For this part of the report, 9 arsenic-doped crystals were calculated with PBEsol in Quantum ESPRESSO, and their density of states near the Fermi level and substitution energy are given in the table.

```
crystal   crystal structure                                                              defect  DOS within 0.4 eV of the Fermi level (states/eV per atom)  substitution energy (eV)
Pt2Si                I4/mmm                                          As-doped, cell of 24 atoms                                                       0.27                     2.108
Cu2GeS3                Imm2                                          As-doped, cell of 30 atoms                                                       0.22                     1.333
CoNi2Si6              P-3m1                                          As-doped, cell of 36 atoms                                                       0.23                     1.159
TaNbMoP3                 R3                                          As-doped, cell of 24 atoms                                                       0.38                     0.946
Ni4Si3Ge                 R3                                          As-doped, cell of 32 atoms                                                       0.39                     0.636
CuAu2Sn3              P-3m1                                          As-doped, cell of 36 atoms                                                       0.34                     0.578
AlRu              CsCl type                                          As-doped, cell of 32 atoms                                                       0.67                     0.370
BaPd2P2                Fmmm                                          As-doped, cell of 30 atoms                                                       0.39                     0.173
PdS               NiAs type  As-doped, +2% biaxial strain in the (0001) plane, cell of 36 atoms                                                       0.57                    −0.130
```

Of all the crystals in the table, As-doped AlRu had the highest density of states near the Fermi level (0.67 states/eV per atom), and As-doped Cu2GeS3 had the lowest density of states near the Fermi level (0.22 states/eV per atom). When the crystals were compared, those with a higher density of states near the Fermi level mostly had a lower substitution energy.

An exception to this was As-doped Pt2Si: its density of states near the Fermi level (0.27 states/eV per atom) was higher than that of As-doped Cu2GeS3 (0.22 states/eV per atom), but its substitution energy (2.108 eV) was higher than that of As-doped Cu2GeS3 (1.333 eV). Averaged over the 3 crystals that contain silicon, the density of states near the Fermi level was 0.30 states/eV per atom. For the other crystals it was 0.43 states/eV per atom.